Table of mean nearest-neighbour distance and birefringence for crystals that contain magnesium

The table lists 11 crystals that contain magnesium with their mean nearest-neighbour distance and birefringence. All values were calculated with PBE+D3(BJ) in VASP 6.6.1.

| crystal | mean nearest-neighbour distance (Å) | birefringence, extraordinary less ordinary index |
|---|---|---|
| Mg3PbO4 (I4mm) | 2.04 | 0.03 |
| MgCl2 (fluorite) | 2.72 | 0.00 |
| MgSe (zinc blende) | 2.56 | 0.00 |
| MgH2O2 (P-3m1) | 1.20 | -0.01 |
| MgCl2 (P-4m2) | 2.35 | -0.02 |
| MgB2H8 (P-3m1) | 1.27 | -0.04 |
| MgGeO3 (P4mm) | 1.87 | -0.06 |
| MgCl2 (CdI2 type) | 2.50 | -0.07 |
| MgHgBr4 (P-4m2) | 2.59 | -0.10 |
| Mg4I7Br (P3m1) | 2.84 | -0.11 |
| MgB2Br8 (P-3m1) | 2.08 | -0.12 |

Among these crystals, the birefringence is highest for Mg3PbO4 (0.03). It is lowest for MgB2Br8 (-0.12). No clear link between the mean nearest-neighbour distance and the birefringence appears in these data. The 3 crystals that contain bromine have a mean birefringence of -0.11. The other crystals have a mean of -0.02.